Computed band gap, electron affinity and ionisation energy across films with (110) faces that contain tellurium

The table below lists band gap, electron affinity and ionisation energy for 7 films with (110) faces that contain tellurium. All values were calculated with SCAN in VASP 6.6.1. All structures had been relaxed with PBEsol before these calculations.

| crystal | crystal structure | film | band gap (eV) | electron affinity (eV) | ionisation energy (eV) |
|---|---|---|---|---|---|
| Hg5Te3Se2(110) | – | 12 Å, Se at the surface | 0.21 | 4.98 | 5.192 |
| HgTe(110) | – | 12 Å, Te at the surface | 0.36 | 4.52 | 4.878 |
| Ga2Cu2Te3S(110) | – | 8 Å, S at the surface | 1.10 | 4.03 | 5.134 |
| Ga2Cu2Te3Se(110) | – | 8 Å, Se at the surface | 1.05 | 3.98 | 5.027 |
| GaCuTe2(110) | – | 8 Å, Te at the surface | 0.94 | 3.91 | 4.848 |
| ZnTe(110) | zinc blende | 6.4 Å | 1.68 | 3.66 | 5.349 |
| Zn5Te2S3(110) | – | 10 Å, Te at the surface | 1.51 | 3.20 | 4.711 |

The band gap ranges from 0.21 eV for Hg5Te3Se2(110) to 1.68 eV for ZnTe(110). The electron affinity and the band gap broadly move in opposite directions: where the electron affinity is larger, the band gap is mostly smaller. Ga2Cu2Te3S(110) and GaCuTe2(110) go against this trend: Ga2Cu2Te3S(110) has the larger electron affinity of the two (4.03 eV against 3.91 eV), yet its band gap is larger (1.10 eV against 0.94 eV).